## Calculated ionisation energy and minimum direct gap of films with (11-20) faces

The table lists the ionisation energy and minimum direct gap of 10 films with (11-20) faces, calculated with r2SCAN in the unnamed code.

| crystal | crystal structure | film | ionisation energy (eV) | minimum direct gap (eV) |
|---|---|---|---|---|
| Si(11-20) | P6_3/mmc | 3.8 Å, H-capped | 5.825 | 3.5 |
| Si3Sn(11-20) | R3m | 8.1 Å, H-capped | 4.801 | 1.4 |
| La2O3(11-20) | P-3m1 | 9.8 Å | 4.006 | 3.2 |
| BaMg2As2(11-20) | P-3m1 | 6.7 Å | 3.918 | 1.3 |
| CdTe(11-20) | wurtzite | 11.5 Å | 5.628 | 1.9 |
| KBrO3(11-20) | R3m | 8.9 Å | 6.826 | 4.8 |
| Al2CS(11-20) | R3m | 10.4 Å | 4.822 | 1.3 |
| LiNbO2(11-20) | P6_3/mmc | 4.3 Å | 2.970 | 0.4 |
| MgSe(11-20) | wurtzite | 10.6 Å | 6.517 | 3.5 |
| CsIBr2(11-20) | R-3m | 9.6 Å | 6.038 | 2.1 |

The ionisation energy tends to be higher where the minimum direct gap is larger. Counterexample: La2O3(11-20) and CdTe(11-20). Minimum direct gap: 3.2 eV and 1.9 eV. Ionisation energy: 4.006 eV and 5.628 eV. So La2O3(11-20) has the larger minimum direct gap and yet the lower ionisation energy. Range of the ionisation energy: from 2.970 eV for LiNbO2(11-20) to 6.826 eV for KBrO3(11-20).